The table below lists the product of resistivity and mean free path, lattice parameter a, Drude plasma energy and formation energy of 9 crystals of space group P4mm, as calculated with r2SCAN in the unnamed code.

```
crystal     resistivity × mean free path (×10⁻¹⁶ Ω m²)   a (Å)  Drude plasma energy (eV)  formation energy (eV/atom)
Zr2Ti2SiGe                                      15.254  3.8460                     3.579                       −0.48
HfTaV2Ge2                                       19.946  3.6277                     3.419                       −0.57
TiNbAlW                                         23.262  3.2758                     2.706                       −0.25
TiIrRuGe                                        12.708  3.1507                     3.681                       −0.52
AlCu2Ag                                          8.514  2.9834                     8.215                       −0.06
ZrTaV2Ge2                                       19.075  3.6428                     3.427                       −0.59
TiTaV2Ge2                                       17.702  3.5732                     3.523                       −0.55
Al3NiIrRu                                       15.491  2.9811                     4.662                       −0.85
NbAlCuRh                                        10.304  2.8856                     5.029                       −0.49
```

With 23.262 ×10⁻¹⁶ Ω m², TiNbAlW shows the largest product of resistivity and mean free path of the set, while AlCu2Ag, with 8.514 ×10⁻¹⁶ Ω m², shows the smallest. For most pairs of crystals in the table, the one with the larger product of resistivity and mean free path has the lower Drude plasma energy. An exception is Al3NiIrRu compared with Zr2Ti2SiGe: its product of resistivity and mean free path is larger, 15.491 ×10⁻¹⁶ Ω m² against 15.254 ×10⁻¹⁶ Ω m², yet its Drude plasma energy, 4.662 eV, is higher than the 3.579 eV of Zr2Ti2SiGe. Whether each of these crystals can actually be synthesized is not shown by such calculations. Some are known only as hypothetical structures.